Mean nearest-neighbour distance and band gap for a set of films that contain iodine

This table gives the mean nearest-neighbour distance and band gap of 12 films that contain iodine. The figures were calculated, using r2SCAN within VASP.

| crystal | crystal structure | film | mean nearest-neighbour distance (Å) | band gap (eV) |
|---|---|---|---|---|
| YTi2S4I(101) | P4/mmm | 4.1 Å | 2.41 | 0.00 |
| Cd2PI(11-20) | P3m1 | 6.5 Å | 2.57 | 1.79 |
| AuTeI(001) | P2_1/c | 10.7 Å | 2.64 | 1.26 |
| BiSI(010) | Pnma | 6.3 Å | 2.70 | 1.78 |
| Cs2PtI6(111) | Fm-3m | 6.5 Å | 2.98 | 1.24 |
| CaI2(001) | Pnnm | 4.5 Å | 3.04 | 4.70 |
| CsTlICl(110) | P4mm | 6.8 Å | 3.12 | 3.88 |
| CsI3(001) | Pnma | 10.1 Å | 3.15 | 2.17 |
| NaI(001) | rock salt | 12.8 Å | 3.18 | 4.56 |
| CsBaI3(010) | Pnma | 10.5 Å | 3.47 | 4.18 |
| RbI(001) | – | 8 Å, Rb at the surface | 3.63 | 4.51 |
| CsI(001) | – | 8 Å, Cs at the surface | 3.82 | 4.65 |

The mean nearest-neighbour distance and the band gap tend to rise together: a larger mean nearest-neighbour distance mostly goes with a larger band gap. The trend does not hold for CsBaI3(010) and CaI2(001). Although the mean nearest-neighbour distance of CsBaI3(010) is larger (3.47 Å against 3.04 Å), its band gap of 4.18 eV is smaller than the 4.70 eV of CaI2(001). With mean nearest-neighbour distances of 3.15 Å and 3.18 Å, CsI3(001) and NaI(001) are close in this respect, yet the band gap is 2.17 eV for the one and 4.56 eV for the other. Of the crystals listed, CsI(001) has the largest mean nearest-neighbour distance (3.82 Å) and YTi2S4I(101) the smallest (2.41 Å).